# Boron-doped crystals: change in volume per atom and distance to the site's neighbours

The following table covers 14 boron-doped crystals and gives their change in volume per atom and distance to the site's neighbours as calculated with PBEsol in Quantum ESPRESSO.

| crystal | crystal structure | defect | change in volume (%) | mean distance to neighbours (Å) |
|---|---|---|---|---|
| CaN2 | I4/mmm | B-doped, cell of 24 atoms | 2.208 | 1.3059 |
| Ti2AlN | P6_3/mmc | B-doped, cell of 32 atoms | 1.548 | 2.1163 |
| Hf2Al4C5 | R-3m | B-doped, cell of 33 atoms | 1.348 | 2.0752 |
| ZrHfN2 | P4/mmm | B-doped, cell of 32 atoms | 1.192 | 2.2779 |
| Si4SnC5 | P3m1 | B-doped, cell of 40 atoms | 1.029 | 1.9594 |
| Si5C | I-4m2 | B-doped, cell of 30 atoms | 0.994 | 2.1118 |
| ZrHf3CN3 | R3m | B-doped, cell of 32 atoms | 0.727 | 2.2891 |
| NbC | rock salt | B-doped, cell of 32 atoms | 0.524 | 2.2496 |
| CrN | I4/mmm | B-doped, cell of 32 atoms | −0.030 | 2.0242 |
| Si5SnC6 | P3m1 | B-doped, cell of 48 atoms | −1.494 | 1.7908 |
| Cu2HgSiTe4 | I-42m | B-doped, cell of 32 atoms | −2.366 | 2.3061 |
| NbSiC2 | R3m | B-doped, cell of 28 atoms | −2.430 | 1.7556 |
| CaGeN2 | I-42d | B-doped, cell of 32 atoms | −2.547 | 1.6122 |
| SiGe5N8 | Pm | B-doped, cell of 28 atoms | −3.817 | 1.6046 |

B-doped CaN2 tops the table in change in volume per atom with 2.208 %. B-doped SiGe5N8 sits at the bottom with −3.817 %. The distance to the site's neighbours gives no useful indication of the change in volume per atom here.